Tantalum vacancies in crystals that contain niobium: defect formation energy and density of states near the Fermi level

Calculations with r2SCAN in VASP give the defect formation energy and density of states near the Fermi level of the 14 tantalum vacancies in crystals that contain niobium shown in the table.

```
crystal    crystal structure                                              defect  defect formation energy (eV)  DOS within 0.4 eV of the Fermi level (states/eV per atom)
TaNb3N4                 Pmm2                        Ta vacancy, cell of 31 atoms                         2.078                                                      0.238
TaNbW2                  Pmmm                        Ta vacancy, cell of 31 atoms                         3.723                                                      0.701
Ta3Nb2C5                C2/m          Ta vacancy (site 2 of 2), cell of 29 atoms                         3.689                                                      0.256
TaNbP2                    Cm          Ta vacancy (site 1 of 3), cell of 35 atoms                         4.552                                                      0.352
TiTa2NbC4                R3m          Ta vacancy (site 2 of 2), cell of 31 atoms                         4.199                                                      0.253
Ta7Nb9                 Pm-3m          Ta vacancy (site 3 of 3), cell of 31 atoms                         2.410                                                      1.154
TiTaNbC3                I4mm                        Ta vacancy, cell of 29 atoms                         5.376                                                      0.243
Ta5NbC3                   Cm          Ta vacancy (site 2 of 5), cell of 35 atoms                         5.463                                                      0.371
TiTaNb2N4               P3m1                        Ta vacancy, cell of 31 atoms                         3.495                                                      0.346
TaNb2SiC4               P3m1                        Ta vacancy, cell of 31 atoms                         3.979                                                      0.371
TaNb2C3                 P2/m                        Ta vacancy, cell of 23 atoms                         4.557                                                      0.298
TaNbCN                  Pmm2  Ta vacancy (next to 4 C and 2 N), cell of 31 atoms                         4.278                                                      0.445
TaNbC                   P3m1                        Ta vacancy, cell of 26 atoms                         5.081                                                      0.421
TaNb2CN2                P3m1                        Ta vacancy, cell of 23 atoms                         4.085                                                      0.310
```

Knowing the density of states near the Fermi level of a crystal in this table says little about its defect formation energy. The mean density of states near the Fermi level is 0.330 states/eV per atom over the 9 crystals that contain carbon and 0.558 states/eV per atom over the rest. The density of states near the Fermi level ranges from 0.238 states/eV per atom for the Ta vacancy in TaNb3N4 to 1.154 states/eV per atom for the Ta vacancy in Ta7Nb9.